## Fermi velocity, elastic constant C44, longitudinal speed of sound and maximum zone-centre phonon frequency without LO shift for a set of crystals that contain yttrium

Here we give the Fermi velocity, elastic constant C44, longitudinal speed of sound and maximum zone-centre phonon frequency without LO shift of 6 crystals that contain yttrium. The values come from r2SCAN calculations in GPAW 26.7.0.

```
crystal,structure,mean Fermi velocity (×10⁵ m/s),C44 (GPa),longitudinal speed of sound (km/s),"max. phonon at Γ, no LO shift (cm⁻¹)"
YSn3,Cu3Au type,7.6,29.45,3.5,146
YCd,CsCl type,4.2,48.22,4.0,128
YAg,CsCl type,6.0,34.18,4.1,121
YGa3,Cu3Au type,8.0,42.84,4.5,212
YPd3,Cu3Au type,5.3,71.67,4.7,184
YS,rock salt,9.0,27.39,5.9,291
```

Crystals with a higher longitudinal speed of sound mostly have a higher maximum zone-centre phonon frequency without LO shift as well. There are exceptions. Compare YAg and YSn3: longitudinal speed of sound 4.1 km/s and 3.5 km/s, maximum zone-centre phonon frequency without LO shift 121 cm⁻¹ and 146 cm⁻¹. Here the crystal with the higher longitudinal speed of sound has the lower maximum zone-centre phonon frequency without LO shift, against the trend. Of all crystals here, YS has the highest longitudinal speed of sound. Its value is 5.9 km/s. The lowest longitudinal speed of sound belongs to YSn3, with 3.5 km/s.